Summary of computed Poisson's ratio, mean nearest-neighbour distance, shear modulus and Debye temperature for crystals of four elements

Listed below are the Poisson's ratio, mean nearest-neighbour distance, shear modulus and Debye temperature of 13 crystals of four elements, each computed at the MACE-MPA-0 level with MACE.

| crystal | structure | Poisson's ratio | mean nearest-neighbour distance (Å) | shear modulus (GPa) | elastic Debye temperature (K) |
|---|---|---|---|---|---|
| Cs3RbPb4Br12 | Pm | 0.30 | 3.15 | 5.36 | 103.7 |
| Zn2CdHg3Te6 | Cm | 0.32 | 2.77 | 14.91 | 155.6 |
| Mg2ZnCdTe4 | Cm | 0.33 | 2.77 | 13.74 | 180.4 |
| GaIn3Sb3P | Amm2 | 0.31 | 2.70 | 19.06 | 200.0 |
| MnCo3Pd2Pt2 | Pmmm | 0.30 | 2.61 | 80.59 | 350.9 |
| HfNb2MnP2 | Pmn2_1 | 0.32 | 2.51 | 64.22 | 364.1 |
| Hf2TiNbS8 | Cmm2 | 0.34 | 2.43 | 30.97 | 303.2 |
| Ga10SbAsP8 | Pm | 0.28 | 2.40 | 38.27 | 352.6 |
| Ba4NbInO8 | C2/m | 0.29 | 2.25 | 47.28 | 358.4 |
| Ba2MgTeO6 | Fm-3m | 0.25 | 2.18 | 62.65 | 436.2 |
| KScZr2O6 | Pmm2 | 0.38 | 2.11 | 25.54 | 343.1 |
| Al3GaIn2N6 | P1 | 0.27 | 1.95 | 90.39 | 597.2 |
| Ca3CdC4O12 | P-1 | 0.32 | 1.51 | 29.87 | 444.9 |

With 90.39 GPa, Al3GaIn2N6 showed the highest shear modulus of all entries. At the other end, the shear modulus of Cs3RbPb4Br12 was 5.36 GPa. When the crystals were compared pairwise, the one with the higher shear modulus usually also had the higher Debye temperature. An exception was MnCo3Pd2Pt2, whose shear modulus of 80.59 GPa exceeded the 29.87 GPa of Ca3CdC4O12, while its Debye temperature of 350.9 K was lower than the 444.9 K of Ca3CdC4O12.